Computed band gap and formation energy for a set of crystals that contain oxygen

The table lists the band gap and formation energy of 7 crystals that contain oxygen, calculated with PBEsol in Quantum ESPRESSO. No calculation lies behind the mean atomic mass. The formula fixes it.

```
crystal            band gap (eV)  formation energy (eV/atom)  mean atomic mass (u)
Sr2ZrHfO6 (P4mm)            3.46                       -3.40                  54.1
BaZrO3 (Imma)               3.15                       -3.39                  55.3
Sr2HfTiO6 (I4/m)            2.79                       -3.37                  49.8
YScSi3N4O3 (Cmm2)           2.47                       -2.14                  26.8
NbPb2AsO6 (Pmm2)            0.00                       -1.67                  67.8
ZnCd2SnO4 (P3m1)            0.00                       -1.05                  59.1
Ru3PbO8 (C2/m)              0.00                       -1.02                  53.2
```

Crystals with a higher formation energy mostly have a smaller band gap.